Crystals that contain niobium: phonon-limited resistivity at 300 K and maximum zone-centre phonon frequency without LO shift

Using r2SCAN in the unnamed plane-wave code, we calculated the phonon-limited resistivity at 300 K and maximum zone-centre phonon frequency without LO shift of 8 crystals that contain niobium, and the results are listed below.

| crystal | structure | resistivity from phonons at 300 K (μΩ cm) | max. phonon at Γ, no LO shift (cm⁻¹) |
|---|---|---|---|
| TiNbC2 | P-3m1 | 49.5 | 661.6 |
| NbAl6W | Cmmm | 47.7 | 406.6 |
| TaNbCN | P3m1 | 45.9 | 676.2 |
| HfNbCN | P3m1 | 26.0 | 709.6 |
| HfNbC2 | P4/mmm | 23.1 | 614.5 |
| NbNi2Rh | P4/mmm | 9.3 | 246.1 |
| NbRh3 | Cu3Au type | 8.6 | 217.9 |
| NbW | CsCl type | 4.7 | 232.9 |

On the whole, phonon-limited resistivity at 300 K and maximum zone-centre phonon frequency without LO shift go together here: where the phonon-limited resistivity at 300 K is higher, the maximum zone-centre phonon frequency without LO shift is usually higher too. Exceptions exist. Take TiNbC2: its phonon-limited resistivity at 300 K, 49.5 μΩ cm, is higher than that of HfNbCN, 26.0 μΩ cm. Yet its maximum zone-centre phonon frequency without LO shift, 661.6 cm⁻¹, is lower than that of HfNbCN, 709.6 cm⁻¹.